### A table of crystals that contain indium with their formation energy and volume per atom

The table below listed the formation energy and volume per atom of 8 crystals that contain indium, all calculated with HSE06 in VASP 6.6.1.

| crystal | structure | formation energy (eV/atom) | volume per atom (Å³) |
|---|---|---|---|
| In4CdP4S | R3m | -0.403 | 25.671 |
| Mg2InCuS4 | I-42m | -1.079 | 22.151 |
| In2TeSe | Fmmm | -0.441 | 31.057 |
| Al3InO4 | Amm2 | -2.220 | 13.972 |
| InCd2CuSe4 | I-42m | -0.671 | 26.906 |
| InCuTeS | Cc | -0.501 | 25.776 |
| InAuTe2 | I-42d | -0.334 | 33.171 |
| InAs | wurtzite | -0.365 | 28.419 |

Reading down the column, we found the largest volume per atom for InAuTe2 (33.171 Å³) and the smallest volume per atom for Al3InO4 (13.972 Å³). The table showed a tendency for the volume per atom to be larger in crystals whose formation energy was higher. Comparing In4CdP4S with InCd2CuSe4 gave a counterexample. The formation energy of In4CdP4S, -0.403 eV/atom, was higher than that of InCd2CuSe4, -0.671 eV/atom, whereas its volume per atom, 25.671 Å³, was smaller than the 26.906 Å³ found for InCd2CuSe4. Averaged over the 3 crystals that contain tellurium, the volume per atom was 30.001 Å³. The remaining crystals averaged 23.424 Å³.